**Table of band gaps for crystals that contain oxygen**

Calculations with optB88-vdW in SIESTA were carried out for 11 crystals that contain oxygen, and the resulting band gaps are collected below. The crystal structures had been relaxed beforehand with PBEsol. Mean atomic masses are given for reference and were obtained from the formulae, not from the calculations.

| crystal | mean atomic mass (u) | band gap (eV) |
|---|---|---|
| SrWO4 (I4_1/a) | 56 | 4.297 |
| ZnAl2O4 (spinel) | 26 | 4.262 |
| HfO2 (P2_1/c) | 70 | 3.961 |
| LaInO3 (Pnma) | 60 | 2.933 |
| SiGeO4 (Cmmm) | 27 | 2.896 |
| HfTiGe2O8 (Pmm2) | 42 | 2.076 |
| La2MnSiO6 (P4/mmm) | 46 | 0.000 |
| TiWO4 (I-4m2) | 49 | 0.000 |
| La2NiSiO6 (P4/mmm) | 46 | 0.000 |
| VRuBi2O6 (P4/mmm) | 67 | 0.000 |
| TiVO4 (Cmmm) | 27 | 0.000 |

A similar band gap does not imply a similar mean atomic mass: LaInO3 and SiGeO4, with 2.933 eV and 2.896 eV, have a mean atomic mass of 60 u and 27 u, respectively. A clear connection between the band gap and the mean atomic mass is not apparent in these data.